All of the numbers in the following table come from calculations with PET-OMat-S+D3(BJ), run in UPET 0.3.1. They give the bulk modulus, shear modulus, Poisson's ratio and density of 11 crystals of space group P31m.

```
crystal        bulk modulus (GPa)  shear modulus (GPa)  Poisson's ratio  density (g/cm³)
MgSn2I3Br3                     26                  9.3            0.339            4.702
Zn6P3Br2Cl                     35                 14.0            0.325            4.085
Hf3Se5S                        40                 28.4            0.211            7.433
Mg5Cd6HgTe6S6                  44                 12.5            0.371            4.688
Cd6TeSe2S3                     52                 13.7            0.379            5.252
Mg3Zn3TeSe5                    53                 18.4            0.343            4.344
CdHg5S6                        56                 15.3            0.375            7.001
B6Sb5P                        112                 91.6            0.179            5.882
B6SbP5                        153                141.9            0.145            3.835
AlGa9In2N12                   168                 97.6            0.256            6.032
Zr2TiZn3N6                    183                 67.7            0.335            6.029
```

If we sort the table by density, Hf3Se5S comes out on top with 7.433 g/cm³, and B6SbP5 sits at the bottom with 3.835 g/cm³. Knowing the density of a crystal in this table does not tell us much about its bulk modulus, since the two show no clear relation here. The mean density is 4.578 g/cm³ for the 3 crystals that contain magnesium and 5.694 g/cm³ for the crystals that remain.